Listed below are 19 crystals that contain tellurium with their maximum zone-centre phonon frequency without LO shift and Debye temperature, as computed with WC in SIESTA. Unlike the other columns, the mean atomic mass is obtained directly from the formula and not from the calculations.

```
crystal,structure,mean atomic mass (u),"max. phonon at Γ, no LO shift (cm⁻¹)",elastic Debye temperature (K)
PbTe,rock salt,167,52.09,184
HgPb2Te3,P-3m1,166,117.56,127
CdPb2Te3,P-3m1,152,120.16,166
Sn3TeSe2,Immm,107,128.68,226
Hg3PbTe4,P-43m,165,141.65,105
Hg4TeSe3,Cmmm,146,158.11,179
TlCuTe2,P-4m2,131,178.37,158
Sn3Te2S,P-3m1,107,181.73,242
Zn3PbTe4,P-43m,114,183.27,68
HfRuTe,half-Heusler,136,207.80,287
ZrRuTe,half-Heusler,107,214.22,334
MgHgTe2,P3m1,120,252.11,143
Hg3TeS2,I-4m2,132,262.38,149
Mg2HgTe2Se,P3m1,97,273.25,164
Zn4TeSe2S,Pmm2,72,307.01,256
Zn3TeS2,I-4m2,65,313.30,271
Na2YTe2F,Cmmm,68,326.84,244
Ga3CuP2Te2,P-4m2,74,343.28,283
LuTeF,R-3m,107,434.60,203
```

In general, the maximum zone-centre phonon frequency without LO shift is lower where the mean atomic mass is higher. Contrary to this tendency, the maximum zone-centre phonon frequency without LO shift of HfRuTe (207.80 cm⁻¹) is higher than that of Sn3TeSe2 (128.68 cm⁻¹), even though the mean atomic mass of HfRuTe (136 u) is higher than that of Sn3TeSe2 (107 u). Another exception concerns Hg3TeS2 and Sn3Te2S. The mean atomic mass of Hg3TeS2, 132 u, is higher than that of Sn3Te2S, 107 u, yet the maximum zone-centre phonon frequency without LO shift of Hg3TeS2, 262.38 cm⁻¹, is higher than that of Sn3Te2S, 181.73 cm⁻¹. The 5 crystals in the table that contain lead differ in mean maximum zone-centre phonon frequency without LO shift from the others: 122.95 cm⁻¹ compared with 255.83 cm⁻¹.